For 7 crystals of two elements, w2dynamics calculations at the PBEsol+DMFT level give the maximum lasting d-shell moment, Sommerfeld coefficient, maximum instantaneous d-shell moment and quasiparticle mass enhancement shown below. Before these calculations, each structure was relaxed with r2SCAN+D3(BJ). The DMFT results are for the paramagnetic state at 600 K.

```
crystal           max. lasting moment of a d shell (μB)  Sommerfeld coefficient γ (mJ/(K²·mol of atoms))  max. instantaneous moment of a d shell (μB)  mass enhancement
PdSe2 (Pnnm)                                       0.09                                             1.51                                        0.890             1.098
NiSe2 (P6_3mc)                                     0.06                                             1.29                                        1.002             1.101
PdS2 (CdI2 type)                                   0.04                                             0.87                                        1.013             1.039
NiS2 (CdI2 type)                                   0.06                                             1.07                                        1.035             1.104
TiS2 (Pa-3)                                        0.08                                             0.64                                        1.439             1.152
NbSe2 (P6_3/mmc)                                   0.28                                             2.78                                        1.712             1.197
VSe2 (CdI2 type)                                   0.63                                             4.03                                        1.929             1.617
```

Of all entries, VSe2 has the largest Sommerfeld coefficient (4.03 mJ/(K²·mol of atoms)) and TiS2 the smallest (0.64 mJ/(K²·mol of atoms)). The maximum lasting d-shell moment is mostly larger where the Sommerfeld coefficient is larger. Against this tendency, the Sommerfeld coefficient of NiSe2 exceeds that of TiS2 (1.29 mJ/(K²·mol of atoms) against 0.64 mJ/(K²·mol of atoms)), while its maximum lasting d-shell moment is smaller: 0.06 μB against 0.08 μB. Averaged over the 3 crystals that contain sulfur, the Sommerfeld coefficient is 0.86 mJ/(K²·mol of atoms). Over the remaining crystals it is 2.40 mJ/(K²·mol of atoms).